Listed below are mean nearest-neighbour distance and minimum optical phonon frequency for 18 crystals of space group P3m1. None of the values is measured, since all come from PBE+D3 calculations in CP2K.

\begin{tabular}{lrr}
\hline
crystal & mean nearest-neighbour distance (Å) & min. optical phonon at Γ (cm⁻¹) \\
\hline
GaAlN2 & 1.91 & 199.3 \\
ZnSiN2 & 1.79 & 156.5 \\
CaGaSiH & 2.08 & 153.7 \\
CaGaGeH & 2.09 & 138.9 \\
CaGaSnH & 2.16 & 123.3 \\
ZnGeN2 & 1.89 & 115.9 \\
BaGaGeH & 2.17 & 95.7 \\
Al3As2P & 2.42 & 68.1 \\
AlIn2AsP2 & 2.49 & 40.9 \\
AlIn2AsN2 & 2.11 & 34.0 \\
AlIn3As3N & 2.38 & 30.5 \\
Cd2Hg2TeS3 & 2.59 & 18.3 \\
Cd3TeSeS & 2.63 & 18.2 \\
HgCdSe2 & 2.67 & 17.3 \\
Hg3Te2S & 2.71 & 12.9 \\
Hg3TeSeS & 2.64 & 11.9 \\
ZnCdTeSe & 2.56 & -28.6 \\
CuBiO2 & 2.13 & -174.1 \\
\hline
\end{tabular}

Crystals with a higher minimum optical phonon frequency tend to have a smaller mean nearest-neighbour distance. One exception concerns Cd2Hg2TeS3 and CuBiO2. Of the two, Cd2Hg2TeS3 has the higher minimum optical phonon frequency, at 18.3 cm⁻¹ compared with -174.1 cm⁻¹. Its mean nearest-neighbour distance of 2.59 Å is nevertheless larger than the 2.13 Å found for CuBiO2. At 199.3 cm⁻¹, the minimum optical phonon frequency of GaAlN2 is the highest in the set. At -174.1 cm⁻¹, that of CuBiO2 is the lowest. In the table, a negative phonon frequency denotes an imaginary frequency. Such a frequency shows that the structure is not stable in this form.